I ran rVV10 calculations in the unnamed plane-wave code for 14 crystals of space group P2/m that contain sulfur, and the table collects their minimum optical phonon frequency, mean nearest-neighbour distance and lattice parameter b.

```
crystal	min. optical phonon at Γ (cm⁻¹)	mean nearest-neighbour distance (Å)	b (Å)
TiPdS4	-142	2.45	3.53
ZrSeS	63	2.63	3.76
CrPtS4	106	2.40	3.55
HfPdS4	-42	2.48	3.65
ZrWS4	78	2.49	3.46
SiSeS	115	2.40	3.44
GeSeS	75	2.52	3.59
IrOsS4	-136	2.40	3.53
ZrPt3Se4S4	-109	2.53	3.71
TiSnS4	-108	2.50	3.59
NbPt3Se4S4	-118	2.52	3.66
HfSnS4	38	2.58	3.69
HfTiSe2S2	-124	2.53	3.63
SnSeS	60	2.69	3.84
```

I find a steady rise in mean nearest-neighbour distance along SiSeS 2.40 Å, GeSeS 2.52 Å, SnSeS 2.69 Å, as one element moves down its group. Crystals with a larger lattice parameter b mostly have a larger mean nearest-neighbour distance as well, though not in every case. One exception is CrPtS4: its lattice parameter b is larger than that of ZrWS4 (3.55 Å against 3.46 Å), yet its mean nearest-neighbour distance is smaller (2.40 Å against 2.49 Å). The table gives imaginary phonon frequencies with a minus sign. I take any such value to mean that the structure is not stable in this form. I can't tell from these calculations whether all of the crystals can be made. Some of them have so far only been described on paper.